### Electron affinity, band gap and ionisation energy of films with (110) faces

We calculate the electron affinity, band gap and ionisation energy of 10 films with (110) faces with LDA, using GPAW, and collect the results below. The crystal structures come from an earlier relaxation with r2SCAN.

```json
[
  {"crystal": "SiO2(110)", "crystal structure": "rutile", "film": "11.9 Å", "electron affinity (eV)": 4.2, "band gap (eV)": 4.029, "ionisation energy (eV)": 8.25},
  {"crystal": "RbBr(110)", "crystal structure": "rock salt", "film": "14.9 Å", "electron affinity (eV)": 2.1, "band gap (eV)": 3.498, "ionisation energy (eV)": 5.64},
  {"crystal": "ZnS(110)", "crystal structure": "zinc blende", "film": "3.9 Å", "electron affinity (eV)": 3.4, "band gap (eV)": 2.973, "ionisation energy (eV)": 6.35},
  {"crystal": "C(110)", "crystal structure": "diamond", "film": "13.8 Å, H-capped", "electron affinity (eV)": 1.1, "band gap (eV)": 2.061, "ionisation energy (eV)": 3.19},
  {"crystal": "ZnSe(110)", "crystal structure": "zinc blende", "film": "12.0 Å", "electron affinity (eV)": 4.3, "band gap (eV)": 1.545, "ionisation energy (eV)": 5.86},
  {"crystal": "HfSnS4(110)", "crystal structure": "Imma", "film": "10.4 Å", "electron affinity (eV)": 5.4, "band gap (eV)": 0.973, "ionisation energy (eV)": 6.34},
  {"crystal": "SnSeS(110)", "crystal structure": "Imma", "film": "5.3 Å", "electron affinity (eV)": 4.8, "band gap (eV)": 0.791, "ionisation energy (eV)": 5.59},
  {"crystal": "HgTe(110)", "crystal structure": "zinc blende", "film": "6.9 Å", "electron affinity (eV)": 4.5, "band gap (eV)": 0.678, "ionisation energy (eV)": 5.14},
  {"crystal": "InCuSe2(110)", "crystal structure": "I-42d", "film": "8.2 Å", "electron affinity (eV)": 4.7, "band gap (eV)": 0.611, "ionisation energy (eV)": 5.28},
  {"crystal": "HgSe(110)", "crystal structure": "zinc blende", "film": "10.9 Å", "electron affinity (eV)": 5.2, "band gap (eV)": 0.262, "ionisation energy (eV)": 5.49}
]
```

SiO2(110) has the largest band gap in the table, at 4.029 eV, and HgSe(110) the smallest, at 0.262 eV. The band gap and the electron affinity mostly move in opposite directions across the table. One exception is SiO2(110) compared with C(110). Its band gap is larger (4.029 eV against 2.061 eV), while its electron affinity is larger (4.2 eV against 1.1 eV). The 4 crystals that contain selenium have a mean band gap of 0.802 eV, the others 2.369 eV.